Using VASP at the SCAN level, we calculated the density of states near the Fermi level and Fermi velocity of 15 crystals that contain platinum. The table summarizes the results. All structures had been relaxed with PBEsol prior to these calculations. The column of mean atomic mass is derived from the formula alone.

\begin{tabular}{lrrrr}
\hline
crystal & structure & DOS within 0.2 eV of the Fermi level (states/eV per atom) & mean atomic mass (u) & mean Fermi velocity (×10⁵ m/s) \\
\hline
Ni3Pt & R-3m & 1.13 & 93 & 3.35 \\
Ti2CuPt & P4/mmm & 1.03 & 89 & 2.92 \\
Co2NiPt & C2/m & 0.84 & 93 & 3.62 \\
Fe2NiPt & P2/m & 0.77 & 91 & 3.57 \\
FeNiPt2 & P2/m & 0.63 & 126 & 4.71 \\
CoCu2Pt & P4mm & 0.52 & 95 & 4.37 \\
YTaPt2 & Amm2 & 0.48 & 165 & 4.12 \\
PtSe & rock salt & 0.47 & 137 & 11.66 \\
HfPt & Cmcm & 0.41 & 187 & 4.69 \\
ZrPt & Cmcm & 0.39 & 143 & 4.91 \\
GaCdAgPt & F-43m & 0.31 & 121 & 10.85 \\
PtSi & wurtzite & 0.29 & 112 & 10.09 \\
PtTeSe & P3m1 & 0.28 & 134 & 5.32 \\
PdPtTe2 & Pmmm & 0.17 & 139 & 5.51 \\
PdPtSiGe & P4mm & 0.17 & 101 & 8.51 \\
\hline
\end{tabular}

Crystals that contain nickel, 4 in number, average 0.84 states/eV per atom in density of states near the Fermi level, while the rest average 0.41 states/eV per atom. Crystals with a higher Fermi velocity tend to have a lower density of states near the Fermi level. PtSe departs from this trend: its Fermi velocity of 11.66 ×10⁵ m/s exceeds the 5.32 ×10⁵ m/s of PtTeSe, yet its density of states near the Fermi level of 0.47 states/eV per atom is higher than the 0.28 states/eV per atom of PtTeSe. The comparison of GaCdAgPt with PdPtTe2 shows the same kind of deviation, as GaCdAgPt has a higher Fermi velocity, 10.85 ×10⁵ m/s compared with 5.51 ×10⁵ m/s, and nevertheless a higher density of states near the Fermi level, 0.31 states/eV per atom compared with 0.17 states/eV per atom.